## Density, volume per atom and minimum direct gap of crystals of space group I4_1/amd

For 6 crystals of space group I4_1/amd, density, volume per atom and minimum direct gap were calculated with vdW-DF-cx using SIESTA and are tabulated below. The mean atomic mass is not calculated but follows from the formula.

| crystal | density (g/cm³) | volume per atom (Å³) | mean atomic mass (u) | minimum direct gap (eV) |
|---|---|---|---|---|
| NaBiS2 | 5.190 | 23.69 | 74.0 | 0.9 |
| TiO2 | 3.879 | 11.40 | 26.6 | 2.4 |
| ZrO2 | 4.758 | 14.33 | 41.1 | 4.1 |
| HfO2 | 8.330 | 13.99 | 70.2 | 4.6 |
| HfSiO4 | 6.923 | 10.82 | 45.1 | 5.7 |
| SiO2 | 3.785 | 8.79 | 20.0 | 6.4 |

A higher mean atomic mass tends to go with a higher density, with some exceptions. NaBiS2 is an exception: its mean atomic mass is higher than that of HfO2 (74.0 u against 70.2 u), yet its density is lower (5.190 g/cm³ against 8.330 g/cm³). More room per atom makes NaBiS2 less dense than HfO2, although its atoms are heavier. The volumes per atom are 23.69 Å³ and 13.99 Å³. At 8.330 g/cm³, the density of HfO2 is the highest density in the table. At 3.785 g/cm³, that of SiO2 is the lowest density. In the series TiO2 3.879 g/cm³, ZrO2 4.758 g/cm³, HfO2 8.330 g/cm³, one element moves down its group and the density rises at each step.